## Data set of mean nearest-neighbour distance and density for crystals that contain antimony

The table below contains 12 crystals that contain antimony. For each of them it gives the mean nearest-neighbour distance and density, which were calculated with PBE using SIESTA 5.4.2.

```
crystal       structure  mean nearest-neighbour distance (Å)  density (g/cm³)
SrMgCuSb2          P3m1                                2.885             4.95
GaBSbN              R3m                                1.875             5.69
AlIn4SbAs6         C222                                2.628             4.89
Ga5SbP4            Imm2                                2.425             4.32
Al2In2SbAsP2         Pm                                2.502             4.18
Cd3SbN             Pmmm                                2.475             7.09
GeSb2Te4          I-4m2                                3.051             5.92
LaCrSb3            Pbcm                                2.963             6.95
GaIn2Sb3           P3m1                                2.791             5.31
ScGeSbS4           Cmme                                2.655             3.87
Ga4InSb2P3           Cm                                2.486             4.71
AlGa2SbAs2         Imm2                                2.532             4.63
```

The density does not follow the mean nearest-neighbour distance in any clear way here. The mean nearest-neighbour distance hardly separates Cd3SbN (2.475 Å) from Ga4InSb2P3 (2.486 Å), whereas the density does: 7.09 g/cm³ for Cd3SbN and 4.71 g/cm³ for Ga4InSb2P3. Of all crystals in the table, GeSb2Te4 has the largest mean nearest-neighbour distance (3.051 Å) and GaBSbN the smallest (1.875 Å). The densities here are likely slightly too low, since PBE usually gives volumes slightly larger than measured.